The table below gives calculated minimum direct gap and formation energy for 11 crystals that contain oxygen, obtained with PW91 as implemented in VASP 6.6.1.

```
crystal	minimum direct gap (eV)	formation energy (eV/atom)
ScTaO4 (P-4m2)	2.87	-3.1443
W2MoO9 (Cmmm)	1.00	-2.1428
LaAlO3 (P3m1)	2.52	-2.8696
LaYO3 (P3m1)	4.43	-3.5615
ZrTiPb2O6 (Pmm2)	2.35	-2.4867
HfO2 (fluorite)	3.80	-3.5796
BaGeCO (P3m1)	1.08	-0.6086
Cs2Sc2SO3 (R-3m)	3.01	-2.5057
HfO2 (P2_1/c)	4.09	-3.6661
TaNbO5 (Pm)	2.34	-2.7748
BaSrHf2O6 (P4/mmm)	3.91	-3.4710
```

Sorting the table by minimum direct gap shows that the formation energy is mostly lower where the minimum direct gap is larger, though not in every case. The trend does not hold for Cs2Sc2SO3 and LaAlO3. Although Cs2Sc2SO3 has the larger minimum direct gap of the two (3.01 eV versus 2.52 eV), its formation energy of -2.5057 eV/atom is higher than that of LaAlO3 (-2.8696 eV/atom).